**Crystals that contain zinc and their calculated density and volume per atom**

We take 10 crystals that contain zinc and compare their density and volume per atom, calculated with PET-MAD-S 1.6 using UPET. Unlike the other columns, the mean atomic mass is fixed by the formula rather than calculated.

| crystal | structure | density (g/cm³) | volume per atom (Å³) | mean atomic mass (u) |
|---|---|---|---|---|
| MgZnH3F | Cm | 3.1 | 9.888 | 19 |
| Mg2ZnCdS4 | I-42m | 3.3 | 22.448 | 44 |
| KZnAs | P-6m2 | 3.8 | 26.346 | 60 |
| Zn3Be2SeS4 | R3m | 3.9 | 18.067 | 42 |
| ZnAlInTe2S2 | C2 | 4.5 | 27.689 | 75 |
| ZnSnTe2 | P-4m2 | 5.0 | 36.216 | 110 |
| Zn5PbTe5Se | P3m1 | 5.8 | 29.928 | 104 |
| V4Zn5 | I4/mmm | 7.2 | 13.601 | 59 |
| Zr3ZnCu2 | Fd-3m | 7.4 | 17.368 | 78 |
| ZnIn2 | I4/mcm | 7.5 | 21.861 | 98 |

The density spans from MgZnH3F, at 3.1 g/cm³, to ZnIn2, at 7.5 g/cm³. As the density goes up, the mean atomic mass mostly goes up with it. Take Zr3ZnCu2 and ZnSnTe2: the density is higher for Zr3ZnCu2 (7.4 g/cm³ against 5.0 g/cm³), but the mean atomic mass is lower (78 u against 110 u). Why is ZnSnTe2 less dense than Zr3ZnCu2 when its atoms are heavier? Density is mean atomic mass over volume per atom. The volume per atom of ZnSnTe2 is 36.216 Å³, against 17.368 Å³ for Zr3ZnCu2, and that more than cancels the extra mass. For the 3 crystals that contain sulfur, the mean density comes to 3.9 g/cm³. The others average 5.7 g/cm³.